**Computed mean nearest-neighbour distance, minimum direct gap, layer spacing and effective hole mass for sheets that contain selenium**

The table lists the mean nearest-neighbour distance, minimum direct gap, layer spacing and effective hole mass of 7 sheets that contain selenium, calculated with rev-vdW-DF2 in CP2K 2026.2.

```
crystal,form,mean nearest-neighbour distance (Å),minimum direct gap (eV),layer spacing (Å),hole mass (mₑ)
PbBi2Se4,2 layers,2.99,0.500,13.31,1.364
W2MoSe3S3,2 layers,2.46,1.476,6.46,1.211
WMoSe3S,2 layers,2.48,1.529,6.46,1.090
CdPSe3,2 layers,2.36,1.365,6.71,0.563
Ge2SeS,4 layers,2.52,0.984,5.45,0.464
Sn2Se3S,2 layers,2.70,0.777,6.01,0.417
ZrHfSe4,2 layers,2.69,0.428,6.22,0.182
```

In this set, ZrHfSe4 has the smallest minimum direct gap, 0.428 eV, and WMoSe3S the largest, 1.529 eV. In general, the minimum direct gap is smaller where the mean nearest-neighbour distance is larger.

The tendency fails for WMoSe3S and CdPSe3. Although WMoSe3S has the larger mean nearest-neighbour distance, 2.48 Å against 2.36 Å, its minimum direct gap of 1.529 eV is larger than the 1.365 eV of CdPSe3. Of the crystals in the table, 4 contain sulfur. Their mean minimum direct gap is 1.192 eV, while the others average 0.764 eV.